Crystals that contain titanium: minimum direct gaps

For 8 crystals that contain titanium, we calculated minimum direct gaps with PW91, using GPAW 26.7.0. The results are given in the following table. Structural relaxation had been done separately, with PBEsol, prior to the calculations reported here. Only the mean atomic mass is not a calculated quantity here. It is fixed by the formula.

```
crystal            mean atomic mass (u)  minimum direct gap (eV)
ZrTi2O6 (C2)                       31.4                    3.895
ZrTiO4 (R-3m)                      33.8                    1.887
HfTi2GeO8 (Pmm2)                   39.6                    2.247
BaSrTi2O6 (Amm2)                   41.7                    2.083
Sr2TiSnO6 (I4/m)                   43.8                    3.107
KTi2BiO6 (Pmm2)                    44.0                    2.878
ZrHf2TiO8 (Pmm2)                   52.0                    2.362
CsRbTiCl6 (F-43m)                  53.2                    2.237
```

Comparing the mean atomic mass with the minimum direct gap across the table reveals no consistent pattern. The minimum direct gap ranges from 1.887 eV for ZrTiO4 to 3.895 eV for ZrTi2O6.